Values of mean nearest-neighbour distance and surface energy in films that contain palladium

The mean nearest-neighbour distance and surface energy of 6 films that contain palladium are given in the table. All of them were obtained from calculations with r2SCAN+D3(BJ)-ATM in the unnamed code.

| crystal | crystal structure | film | mean nearest-neighbour distance (Å) | surface energy (J/m²) |
|---|---|---|---|---|
| PdPt2(110) | I4/mmm | 5.9 Å | 2.72 | 2.228 |
| PdGe(001) | Pnma | 9.3 Å | 2.49 | 1.553 |
| Pd4Mo(10-11) | R-3m | 9.5 Å | 2.67 | 2.200 |
| PdPt(101) | P4/mmm | 11.2 Å | 2.74 | 1.882 |
| ZrPd7As2(100) | I4/mmm | 6.1 Å | 2.54 | 1.577 |
| CuPd3Sn4(10-10) | P-3m1 | 7.1 Å | 2.62 | 1.182 |

The surface energy is highest for PdPt2(110) (2.228 J/m²) and lowest for CuPd3Sn4(10-10) (1.182 J/m²). The surface energy and the mean nearest-neighbour distance mostly move together in this table, with a higher surface energy usually meaning a larger mean nearest-neighbour distance. An example that does not fit is PdPt2(110), whose surface energy of 2.228 J/m² is higher than the 1.882 J/m² of PdPt(101), while its mean nearest-neighbour distance, at 2.72 Å, is smaller than the 2.74 Å of PdPt(101).